Below are the mean nearest-neighbour distance, formation energy, density and density of states near the Fermi level of 8 crystals that contain copper. They were calculated, not measured. The method was PBE, and the program was VASP.

| crystal | structure | mean nearest-neighbour distance (Å) | formation energy (eV/atom) | density (g/cm³) | DOS within 0.2 eV of the Fermi level (states/eV per atom) |
|---|---|---|---|---|---|
| CuW | P4/mmm | 2.6430 | 0.37 | 14.567 | 0.793 |
| Cu6PdSn | P4/mmm | 2.6393 | -0.03 | 9.157 | 0.332 |
| Co3Cu | Cmmm | 2.4953 | 0.12 | 8.954 | 1.186 |
| In3Cu5 | P-6m2 | 2.5687 | 0.07 | 8.254 | 0.241 |
| In3CuAg2Sn2 | Pm | 2.7608 | 0.04 | 7.622 | 0.377 |
| AlCuAg | R3m | 2.6253 | -0.04 | 7.220 | 0.309 |
| AlCuTe2 | R-3m | 2.8255 | -0.14 | 6.306 | 0.472 |
| Al5Cu4Ag | C2/m | 2.5058 | -0.17 | 5.533 | 0.222 |

Sorted by density, the table starts with Al5Cu4Ag at 5.533 g/cm³. It ends with CuW at 14.567 g/cm³. The table shows a tendency. A higher formation energy usually comes with a higher density. In3Cu5 and Cu6PdSn go against this tendency. In3Cu5 has the higher formation energy, 0.07 eV/atom against -0.03 eV/atom. Yet its density is lower, 8.254 g/cm³ against 9.157 g/cm³. Split the table into the 3 crystals that contain aluminium and the others. The mean density is 6.353 g/cm³ in the first group. It is 9.711 g/cm³ in the second.